Calculated mean nearest-neighbour distance, shear modulus and Poisson's ratio for crystals of three elements

This table covers 6 crystals of three elements. It shows mean nearest-neighbour distance, shear modulus and Poisson's ratio. These were computed with PBE, using VASP.

```
crystal         structure  mean nearest-neighbour distance (Å)  shear modulus (GPa)  Poisson's ratio
TiAlC2               R-3m                                2.154                   94           0.3095
Mg4TiN4             P-43m                                2.084                   78           0.2450
TiInO3   cubic perovskite                                2.122                   68           0.3254
AlNiCu               Imm2                                2.507                   46           0.3589
Ni2AgSn           Heusler                                2.681                   31           0.3928
InTlTe2            I4/mcm                                3.060                   11           0.2673
```

InTlTe2 has the largest mean nearest-neighbour distance, at 3.060 Å. Mg4TiN4 has the smallest, at 2.084 Å. There is a tendency here. A larger mean nearest-neighbour distance mostly means a lower shear modulus. TiAlC2 and Mg4TiN4 are one exception. The mean nearest-neighbour distance of TiAlC2 is larger (2.154 Å against 2.084 Å). But its shear modulus is higher (94 GPa against 78 GPa).